**Table of band gap and ionisation energy for films with (11-20) faces**

Here I have collected band gap and ionisation energy for 13 films with (11-20) faces. All values were calculated with PBE, using VASP 6.6.1. These calculations start from structures relaxed earlier with PBEsol.

```
crystal            crystal structure              film  band gap (eV)  ionisation energy (eV)
MgGeN2(11-20)                   R-3m             7.4 Å            0.3                     4.3
Mg3P2(11-20)                   P-3m1             6.2 Å            0.7                     4.6
Ge3Sn(11-20)                    P3m1  10.4 Å, H-capped            0.8                     4.4
Y2H2C(11-20)                   P-3m1             3.6 Å            0.9                     2.6
MgZnO2(11-20)                   R-3m             9.0 Å            1.1                     4.8
Pb5TeSeS3(11-20)                 R3m             8.6 Å            1.2                     4.6
SnPb4TeSe4(11-20)                R3m             4.3 Å            1.3                     4.6
Cd2TeSe(11-20)                   R3m             8.9 Å            1.4                     5.4
AgBr(11-20)                 wurtzite            17.4 Å            1.4                     6.1
Pb2SeS(11-20)                   R-3m             4.2 Å            1.6                     4.8
AlInP2(11-20)                   P3m1             8.0 Å            1.8                     5.6
AgHF2(11-20)                    R-3m             5.6 Å            2.0                     5.9
Li2TaNbO6(11-20)                 R-3            10.3 Å            3.2                     7.0
```

Li2TaNbO6(11-20) has the largest band gap here, at 3.2 eV, and MgGeN2(11-20) the smallest, at 0.3 eV. Crystals with a higher ionisation energy tend to have a larger band gap as well, though not in every case. Mg3P2(11-20) and Y2H2C(11-20) go against this tendency. Mg3P2(11-20) has the higher ionisation energy (4.6 eV against 2.6 eV), yet its band gap is smaller (0.7 eV against 0.9 eV).